### Calculated bulk moduli of crystals of two elements

Given below are bulk moduli of 9 crystals of two elements, as calculated with r2SCAN using the unnamed code. The mean atomic mass is given by the chemical formula alone and was not calculated.

| crystal | structure | bulk modulus (GPa) | mean atomic mass (u) |
|---|---|---|---|
| ScAu | CsCl type | 116 | 121.0 |
| AgZn | P-6m2 | 101 | 86.6 |
| CuSe | P6_3/mmc | 73 | 71.3 |
| TiAs | P6_3/mmc | 126 | 61.4 |
| YSi | Cmcm | 93 | 58.5 |
| Mg2Rh | I4/mmm | 64 | 50.5 |
| ZrSi2 | Cmcm | 127 | 49.1 |
| Ti2N | P4_2/mnm | 216 | 36.6 |
| NiO2 | R-3m | 10 | 30.2 |

No consistent trend links the mean atomic mass to the bulk modulus across these crystals.